Here is a table of 15 films with (10-10) faces that contain magnesium with their surface energy and band gap, all calculated with PBEsol in GPAW 26.7.0.

| crystal | crystal structure | film | surface energy (J/m²) | band gap (eV) |
|---|---|---|---|---|
| CsMgCl3(10-10) | P6_3/mmc | 6.2 Å | 0.107 | 5.13 |
| MgSe(10-10) | wurtzite | 11.0 Å | 0.464 | 2.60 |
| MgTe(10-10) | wurtzite | 11.9 Å | 0.331 | 2.45 |
| MgZnCdTe3(10-10) | P6_3mc | 3.9 Å | 0.255 | 2.02 |
| MgSn2Br6(10-10) | P-31m | 18.5 Å | 0.172 | 1.85 |
| MgZnSe2(10-10) | P6_3mc | 10.6 Å | 0.530 | 1.44 |
| MgZn5O6(10-10) | P31m | 14.6 Å | 1.078 | 1.37 |
| Sr2MgH6(10-10) | P-3m1 | 4.7 Å | 0.793 | 1.18 |
| Mg6Te5Se(10-10) | P-3m1 | 3.6 Å | 0.524 | 0.43 |
| Mg(10-10) | hcp | 22.0 Å | 0.688 | 0.00 |
| MgAl(10-10) | R-3m | 6.1 Å | 0.859 | 0.00 |
| SrCaMg4(10-10) | P6_3mc | 5.5 Å | 0.629 | 0.00 |
| Mg2Cu3Si(10-10) | P6_3/mmc | 12.9 Å | 1.394 | 0.00 |
| Na2MgSn(10-10) | P6_3/mmc | 13.0 Å | 0.762 | 0.00 |
| LiMg2(10-10) | P-3m1 | 8.2 Å | 0.649 | 0.00 |

At the top end of the surface energy column sits Mg2Cu3Si(10-10) with 1.394 J/m². At the bottom end sits CsMgCl3(10-10) with 0.107 J/m². Crystals with a higher surface energy tend to have a smaller band gap, though this is a tendency rather than a strict rule. MgZn5O6(10-10) goes against this. Its surface energy is higher than that of SrCaMg4(10-10) (1.078 J/m² against 0.629 J/m²), yet its band gap is larger (1.37 eV against 0.00 eV). The 3 crystals that contain tellurium have a mean surface energy of 0.370 J/m², while the rest average 0.677 J/m².